Maximum gap near the Fermi level, substitution energy and maximum atomic spin moment for a set of point defects in crystals that contain silicon

The table lists 9 point defects in crystals that contain silicon. For each one it gives the maximum gap near the Fermi level, substitution energy and maximum atomic spin moment. All values were calculated with PBEsol in VASP 6.6.1.

| crystal | crystal structure | defect | max. gap near the Fermi level (eV) | substitution energy (eV) | max. spin moment of an atom (μB) |
|---|---|---|---|---|---|
| SiC | Cm | Sb-doped, cell of 32 atoms | 1.019 | 4.04 | 0.135 |
| Ca3SiO5 | R3m | N-doped, cell of 27 atoms | 3.208 | 5.53 | 0.417 |
| SiGeO4 | P2_1 | N-doped, cell of 24 atoms | 2.625 | 4.97 | 0.557 |
| HfSiO4 | I4_1/amd | Au-doped, cell of 48 atoms | 3.719 | 14.36 | 0.330 |
| Si2GeO6 | C2 | Sb-doped, cell of 36 atoms | 2.370 | 2.68 | 0.224 |
| TiSi2O6 | C2 | Ag-doped, cell of 36 atoms | 2.547 | 12.46 | 0.153 |
| BaAl2Si2O8 | P-3 | Ga-doped, cell of 39 atoms | 4.718 | 6.14 | 0.365 |
| Y2Si2O7 | P2_1/m | In-doped, cell of 44 atoms | 4.046 | 7.70 | 0.112 |
| SiGe3O8 | C2/m | Bi-doped, cell of 36 atoms | 0.867 | 4.77 | 0.219 |

The substitution energy ranges from 2.68 eV for Sb-doped Si2GeO6 up to 14.36 eV for Au-doped HfSiO4. In most cases, the crystal with the larger maximum gap near the Fermi level also has the higher substitution energy. The tendency does not hold for N-doped Ca3SiO5 and Ag-doped TiSi2O6. With 3.208 eV against 2.547 eV, N-doped Ca3SiO5 has the larger maximum gap near the Fermi level, but with 5.53 eV against 12.46 eV, its substitution energy is lower. On average, the substitution energy is 4.14 eV for the 3 crystals that contain germanium, and 8.37 eV for the others. All defects here carry no charge. Their energies assume that atoms are exchanged with the pure elements.